Listed below are 7 crystals that contain chromium, each with its volume per atom and maximum atomic spin moment as calculated with PBE in VASP 6.6.1.

```
crystal       structure  volume per atom (Å³)  max. spin moment of an atom (μB)
La6Mg16CrCd6      Fm-3m                 25.37                              3.66
Cr5Tl2Sn           F222                 18.50                              3.25
SrCr2Ga2           F222                 22.65                              3.20
Cr2W2P3N           P3m1                 12.66                              1.86
CrAl2Ga3           R-3c                 15.12                              0.00
Y3CrC7             Cmcm                 11.67                              0.00
VCr2Re9B4          Amm2                 12.07                              0.00
```

Broadly, the maximum atomic spin moment and the volume per atom move in the same direction: the larger the one, the larger the other, with some exceptions. An exception appears with Cr5Tl2Sn and SrCr2Ga2. Although Cr5Tl2Sn has the larger maximum atomic spin moment (3.25 μB against 3.20 μB), its volume per atom of 18.50 Å³ is smaller than the 22.65 Å³ of SrCr2Ga2.